## Minimum direct gap, electron affinity and ionisation energy for films that contain mercury

For 9 films that contain mercury, the minimum direct gap, electron affinity and ionisation energy were calculated in GPAW 26.7.0 at the HSE06@PBE level and are listed in the table. Structures come from an earlier relaxation with PBEsol.

| crystal | crystal structure | film | minimum direct gap (eV) | electron affinity (eV) | ionisation energy (eV) |
|---|---|---|---|---|---|
| Hg5Te3Se2(110) | – | 12 Å, Se at the surface | 0.717 | 4.715 | 5.432 |
| HgS(110) | – | 10 Å, S at the surface | 1.293 | 4.790 | 6.084 |
| Na4HgP2(11-20) | R-3m | 12.4 Å | 1.320 | 2.658 | 3.978 |
| RbHgSe(001) | – | 7 Å, Rb at the surface | 1.752 | 1.647 | 3.180 |
| Zn2HgTe2Se(100) | Imm2 | 4.3 Å | 2.388 | 3.443 | 5.831 |
| ZnHgS2(11-20) | R3m | 5.9 Å | 2.536 | 3.977 | 6.513 |
| ZnCdHgS3(11-20) | P3m1 | 6.0 Å | 2.554 | 3.959 | 6.513 |
| Mg5Zn3Hg2O10(11-20) | – | 8 Å, Hg at the surface | 3.471 | 2.992 | 6.265 |
| Zn3Hg2F10(001) | – | 8 Å, Hg at the surface | 4.662 | 4.038 | 8.700 |

The minimum direct gap is largest for Zn3Hg2F10(001) and smallest for Hg5Te3Se2(110), with values of 4.662 eV and 0.717 eV. Crystals with a higher ionisation energy mostly have a larger minimum direct gap as well. Compare Hg5Te3Se2(110) and RbHgSe(001): the ionisation energy of Hg5Te3Se2(110) is higher (5.432 eV against 3.180 eV), while its minimum direct gap of 0.717 eV is smaller than the 1.752 eV of RbHgSe(001). Crystals that contain zinc (5 of them) average 3.122 eV in minimum direct gap, compared with 1.270 eV for the remaining entries.